Here we report calculated distance to the site's neighbours and maximum gap near the Fermi level for 11 point defects in crystals that contain copper. All values come from PBEsol calculations run in the unnamed code.

```json
[
  {"crystal": "BaScCuSe3", "crystal structure": "Cmcm", "defect": "Cl-doped, cell of 36 atoms", "mean distance to neighbours (Å)": 2.7520, "max. gap near the Fermi level (eV)": 0.68},
  {"crystal": "BaYCuS3", "crystal structure": "Cmcm", "defect": "Pb-doped, cell of 36 atoms", "mean distance to neighbours (Å)": 2.6968, "max. gap near the Fermi level (eV)": 0.97},
  {"crystal": "Zn2AlCuS4", "crystal structure": "I-42m", "defect": "Pb-doped, cell of 40 atoms", "mean distance to neighbours (Å)": 2.6503, "max. gap near the Fermi level (eV)": 1.14},
  {"crystal": "Cu2AgPS4", "crystal structure": "Pmn2_1", "defect": "Br-doped, cell of 32 atoms", "mean distance to neighbours (Å)": 2.6032, "max. gap near the Fermi level (eV)": 0.63},
  {"crystal": "AlCuSe2", "crystal structure": "I-42d", "defect": "25% Ag", "mean distance to neighbours (Å)": 2.5647, "max. gap near the Fermi level (eV)": 0.89},
  {"crystal": "CuBSe2", "crystal structure": "I-42d", "defect": "Ag-doped, cell of 40 atoms", "mean distance to neighbours (Å)": 2.5076, "max. gap near the Fermi level (eV)": 1.38},
  {"crystal": "CdCu2GeSe4", "crystal structure": "I-42m", "defect": "Al-doped, cell of 32 atoms", "mean distance to neighbours (Å)": 2.4008, "max. gap near the Fermi level (eV)": 0.26},
  {"crystal": "ZnCu2GeS4", "crystal structure": "Pmn2_1", "defect": "12.5% Ga", "mean distance to neighbours (Å)": 2.3128, "max. gap near the Fermi level (eV)": 0.36},
  {"crystal": "Cu2ZnSnS4", "crystal structure": "I-4", "defect": "Ti-doped, cell of 40 atoms", "mean distance to neighbours (Å)": 2.2997, "max. gap near the Fermi level (eV)": 0.45},
  {"crystal": "ScInCu2O4", "crystal structure": "C2/m", "defect": "F-doped, −0.75% biaxial strain in the (001) plane, cell of 32 atoms", "mean distance to neighbours (Å)": 1.9225, "max. gap near the Fermi level (eV)": 0.69},
  {"crystal": "CuPN2", "crystal structure": "I-42d", "defect": "As-doped, cell of 40 atoms", "mean distance to neighbours (Å)": 1.8004, "max. gap near the Fermi level (eV)": 1.68}
]
```

Comparing the distance to the site's neighbours with the maximum gap near the Fermi level, no clear trend emerges across these crystals.